# Calculated density, formation energy and mean nearest-neighbour distance of crystals of space group R-3m

Using UPET at the PET-OMat-S level, we calculated the density, formation energy and mean nearest-neighbour distance of 11 crystals of space group R-3m. The results are tabulated below.

```
crystal     density (g/cm³)  formation energy (eV/atom)  mean nearest-neighbour distance (Å)
CrAl3Cd2S8             3.68                     -0.9014                                 2.45
Zr2V3N5                6.66                     -1.2693                                 2.15
Sc2Fe17C3              6.88                     -0.0880                                 2.05
ZrCu                   7.07                      0.1396                                 2.82
Zn6GaBi                7.37                      0.1200                                 2.71
LiFe6Ge4               7.38                     -0.1585                                 2.46
FeCo                   8.42                      0.0567                                 2.51
Co3Sn2                 8.89                     -0.0056                                 2.58
Nb2Co3Ag               9.23                      0.1543                                 2.58
CoRu                  10.70                      0.1950                                 2.58
Ta2Nb2WB5             10.87                     -0.5515                                 2.28
```

CoRu tops the table for formation energy with 0.1950 eV/atom, while Zr2V3N5 comes last with -1.2693 eV/atom. The formation energy and the mean nearest-neighbour distance broadly move together: crystals with a higher formation energy mostly show a larger mean nearest-neighbour distance. Sc2Fe17C3 and CrAl3Cd2S8 go against this tendency. Sc2Fe17C3 has the higher formation energy (-0.0880 eV/atom against -0.9014 eV/atom), yet its mean nearest-neighbour distance is smaller (2.05 Å against 2.45 Å).